For 16 crystals that contain platinum, the density of states near the Fermi level and Fermi velocity were calculated with PBEsol, using FLEUR MaX-R8.1, and are given in the following table. Before these calculations, the structures were relaxed with PBE. The mean atomic mass is determined by the formula alone and requires no calculation.

| crystal | DOS within 0.2 eV of the Fermi level (states/eV per atom) | mean Fermi velocity (×10⁵ m/s) | mean atomic mass (u) |
|---|---|---|---|
| Pt2Si (I4/mmm) | 0.255 | 10.439 | 139.41 |
| InAuPdPt (Pmm2) | 0.288 | 8.286 | 153.32 |
| PtGe (wurtzite) | 0.353 | 8.823 | 133.86 |
| CuPt (R-3m) | 0.445 | 7.187 | 129.31 |
| GdCdHgPt (F-43m) | 0.599 | 6.630 | 166.33 |
| MnPtTe2 (P-3m1) | 0.606 | 5.538 | 126.30 |
| GdMgHgPt (F-43m) | 0.616 | 6.654 | 144.31 |
| Pt3W (I4/mmm) | 0.719 | 4.112 | 192.27 |
| MnFeCoPt (P4mm) | 0.725 | 3.028 | 91.20 |
| PtRu2 (Immm) | 0.815 | 4.856 | 132.41 |
| FeNiPdPt (Pmmm) | 0.840 | 3.019 | 104.01 |
| CoCuPt2 (Pmmm) | 0.923 | 3.334 | 128.16 |
| AlCoPt (P3m1) | 0.943 | 2.824 | 93.67 |
| Fe2Pt (CdI2 type) | 1.063 | 2.938 | 102.26 |
| GaNiPtRe (F-43m) | 1.213 | 2.467 | 127.43 |
| Pd2Pt (CdI2 type) | 2.036 | 2.958 | 135.97 |

- The Fermi velocity and the density of states near the Fermi level tend to move in opposite directions across the table.
- Of Pd2Pt and AlCoPt, it is Pd2Pt that has the higher Fermi velocity (2.958 ×10⁵ m/s, against 2.824 ×10⁵ m/s for AlCoPt). Its density of states near the Fermi level, however, is higher: 2.036 states/eV per atom against 0.943 states/eV per atom.
- Of all crystals listed, Pd2Pt has the highest density of states near the Fermi level (2.036 states/eV per atom) and Pt2Si the lowest (0.255 states/eV per atom).
- For Fe2Pt and Pd2Pt, nearly equal values of Fermi velocity (2.938 ×10⁵ m/s, 2.958 ×10⁵ m/s) are accompanied by clearly different values of density of states near the Fermi level (1.063 states/eV per atom, 2.036 states/eV per atom).